## Ionisation energy and maximum atomic spin moment: values for sheets that contain chlorine

For each of 13 sheets that contain chlorine, the table records the ionisation energy and maximum atomic spin moment as calculated with rev-vdW-DF2 in VASP.

| crystal | form | ionisation energy (eV) | max. spin moment of an atom (μB) |
|---|---|---|---|
| CuCl2 | single layer | 6.71 | 0.470 |
| MnCl2 | 2 layers | 6.41 | 4.436 |
| MoCl3 | 2 layers | 5.46 | 0.796 |
| CrCl3 | single layer | 6.77 | 2.843 |
| MnGeCl6 | 2 layers | 6.41 | 4.372 |
| TiCrCl6 | single layer | 5.43 | 2.987 |
| MnNi2Cl6 | 2 layers | 6.27 | 4.412 |
| Ag2ReCl6 | 2 layers | 6.34 | 2.271 |
| ScFeCl6 | 2 layers | 7.51 | 3.830 |
| CdCoCl4 | single layer | 6.64 | 2.499 |
| MnSnCl6 | single layer | 6.57 | 4.400 |
| CoCl2 | parallel, Cl over Cl | 6.38 | 2.481 |
| Cr3AlCl4O4 | single layer | 5.84 | 2.826 |

The ionisation energy and the maximum atomic spin moment show no clear relation in this table. No crystal in the table exceeds the ionisation energy of ScFeCl6, which is 7.51 eV, and none falls below that of TiCrCl6, which is 5.43 eV. MnCl2 and Ag2ReCl6 have almost the same ionisation energy (6.41 eV and 6.34 eV), but their maximum atomic spin moments differ clearly: 4.436 μB against 2.271 μB.